Calculations with SevenNet-0 in SevenNet 0.13.0 gave the densities of the 17 crystals of space group R3 that contain oxygen in this table. The mean atomic mass is not a calculated result. It follows from the formula.

```
crystal     mean atomic mass (u)  density (g/cm³)
Hf2FeNiO6                     57             7.95
LiSn2BiO6                     55             7.01
GaIn3O6                       51             6.82
Sc2RuBiO6                     50             6.48
LiZr2BiO6                     49             6.01
GaCuSn2O6                     47             6.55
MgZn3Cd2O6                    45             5.42
Ti2AlBiO6                     43             6.26
LiNbWO6                       42             5.69
Fe3TeO6                       39             5.60
YMnO3                         38             5.27
ZrTiMn2O6                     34             4.80
Li2ZrTeO6                     33             4.89
Sc2AlInO6                     33             4.77
Na2V3MnO8                     27             3.79
Ti3AlO6                       27             4.35
Al3GaO6                       25             4.52
```

At 7.95 g/cm³, the density of Hf2FeNiO6 is the highest. At 3.79 g/cm³, that of Na2V3MnO8 is the lowest. Crystals with a higher density mostly have a higher mean atomic mass.

LiNbWO6 breaks this tendency: its density is higher than that of MgZn3Cd2O6 (5.69 g/cm³ against 5.42 g/cm³), yet its mean atomic mass is lower (42 u against 45 u). Density is mean atomic mass over volume per atom. The atoms of MgZn3Cd2O6 are heavier than those of LiNbWO6, but its volume per atom, 13.8 Å³ against 12.3 Å³, is larger by more, so MgZn3Cd2O6 is the less dense. For the 3 crystals that contain manganese, the mean density is 4.62 g/cm³. For the rest it is 5.88 g/cm³.